Each of the 12 crystals of space group P6/m in this table has its maximum atomic spin moment, lattice parameter a and formation energy given, calculated with PBE in VASP 6.6.1.

| crystal | max. spin moment of an atom (μB) | a (Å) | formation energy (eV/atom) |
|---|---|---|---|
| Cr7Ru6C8 | 3.7 | 9.569 | 0.336 |
| TaNb6Co6C8 | 0.0 | 9.553 | 0.105 |
| Ta7Ni6C8 | 0.0 | 9.615 | 0.060 |
| Ta7Mn6C8 | 1.1 | 9.567 | 0.035 |
| NbV6Fe6C8 | 0.2 | 9.092 | 0.015 |
| Nb7Co6B2C6 | 0.3 | 9.525 | −0.070 |
| Ta7Fe6B2C6 | 0.8 | 9.465 | −0.084 |
| Co6W7B8 | 0.0 | 8.737 | −0.308 |
| V7Ni6B8 | 0.0 | 8.571 | −0.550 |
| NbV6Ru6B8 | 0.0 | 9.243 | −0.591 |
| Zr6TaNi6B8 | 0.0 | 9.275 | −0.658 |
| Zr7Ni6B8 | 0.0 | 9.233 | −0.664 |

Crystals with a larger lattice parameter a mostly have a higher formation energy too. Compare Zr6TaNi6B8 and NbV6Fe6C8. The lattice parameter a of Zr6TaNi6B8 is larger, 9.275 Å against 9.092 Å, but its formation energy is lower: −0.658 eV/atom against 0.015 eV/atom. The lattice parameter a ranges from 8.571 Å for V7Ni6B8 up to 9.615 Å for Ta7Ni6C8. The 7 crystals that contain carbon have a mean lattice parameter a of 9.484 Å. The others average 9.012 Å.